Films with (11-20) faces: band gap and surface energy

Consider 17 films with (11-20) faces. For each of them, band gap and surface energy were calculated with PBE, using the unnamed plane-wave code, and the results are collected in the table.

| crystal | crystal structure | film | band gap (eV) | surface energy (J/m²) |
|---|---|---|---|---|
| CaIF(11-20) | P6_3/mmc | 8.3 Å | 3.6 | 0.128 |
| Zn2Cd2Te3Se(11-20) | R3m | 4.4 Å | 2.0 | 0.170 |
| GeSn2Te2Se(11-20) | P3m1 | 8.7 Å | 0.7 | 0.186 |
| GaInAs2(11-20) | P3m1 | 10.5 Å | 0.8 | 0.378 |
| ZnCuS2(11-20) | P3m1 | 7.5 Å | 0.0 | 0.386 |
| AlInSbAs(11-20) | P3m1 | 8.6 Å | 1.1 | 0.419 |
| KYS2(11-20) | R-3m | 8.1 Å | 2.5 | 0.623 |
| GaAlP2(11-20) | P3m1 | 9.7 Å | 1.7 | 0.738 |
| LaY(11-20) | P3m1 | 3.7 Å | 0.0 | 0.967 |
| TaPbS2(11-20) | P6_3/mmc | 5.1 Å | 0.0 | 0.967 |
| AlBPN(11-20) | P3m1 | 9.5 Å | 1.6 | 1.217 |
| Al4SiC2(11-20) | R-3m | 5.3 Å | 0.0 | 1.224 |
| Al2Ni3Cu3(11-20) | R-3m | 6.1 Å | 0.0 | 1.619 |
| TaW2N3(11-20) | P-6m2 | 8.7 Å | 0.0 | 1.894 |
| ScInN2(11-20) | R-3m | 4.9 Å | 0.0 | 2.138 |
| Zr2Hf2N3(11-20) | R3m | 4.8 Å | 0.0 | 2.244 |
| TiMoN2(11-20) | P6_3/mmc | 4.3 Å | 0.0 | 2.365 |

If the rows are compared pairwise, the one with the higher surface energy usually has the smaller band gap. AlBPN(11-20) runs against this trend. Its surface energy is higher than that of ZnCuS2(11-20) (1.217 J/m² against 0.386 J/m²), yet its band gap is larger (1.6 eV against 0.0 eV).